Results for crystals of space group R3: lattice parameter a, minimum direct gap and formation energy

Calculations with revPBE, run in SIESTA, provide the lattice parameter a, minimum direct gap and formation energy of the 12 crystals of space group R3 below. The mean atomic mass does not come from the calculations. It follows from the formula.

| crystal | mean atomic mass (u) | a (Å) | minimum direct gap (eV) | formation energy (eV/atom) |
|---|---|---|---|---|
| Ru4Si3Ge | 70.1 | 6.76 | 0.275 | −0.503 |
| KLiTa2O6 | 50.4 | 5.65 | 2.673 | −2.652 |
| LuGa3O6 | 48.0 | 5.28 | 2.499 | −2.043 |
| AlGaIn2O6 | 42.2 | 5.32 | 1.782 | −1.768 |
| Ga3InO6 | 42.0 | 5.26 | 1.744 | −1.561 |
| Li2NbBiO6 | 41.2 | 5.38 | 1.091 | −1.725 |
| NaLiTaNbO6 | 40.0 | 5.45 | 3.140 | −2.541 |
| Li2TaNbO6 | 38.4 | 5.26 | 3.433 | −2.575 |
| ScGa3O6 | 35.0 | 5.19 | 2.958 | −2.074 |
| AlGa3O6 | 33.2 | 5.05 | 2.923 | −1.933 |
| Li2NbSbO6 | 32.5 | 5.27 | 2.562 | −1.919 |
| Li2NbVO6 | 25.4 | 5.18 | 2.720 | −2.369 |

No crystal here exceeds Li2TaNbO6 in minimum direct gap (3.433 eV), and none falls below Ru4Si3Ge (0.275 eV). As a rule, the minimum direct gap is smaller where the formation energy is higher, with some exceptions. ScGa3O6 runs against this trend. Its formation energy is higher than that of KLiTa2O6 (−2.074 eV/atom against −2.652 eV/atom), yet its minimum direct gap is larger (2.958 eV against 2.673 eV). The calculations leave open whether all of these crystals can be made, and some of them exist only on paper.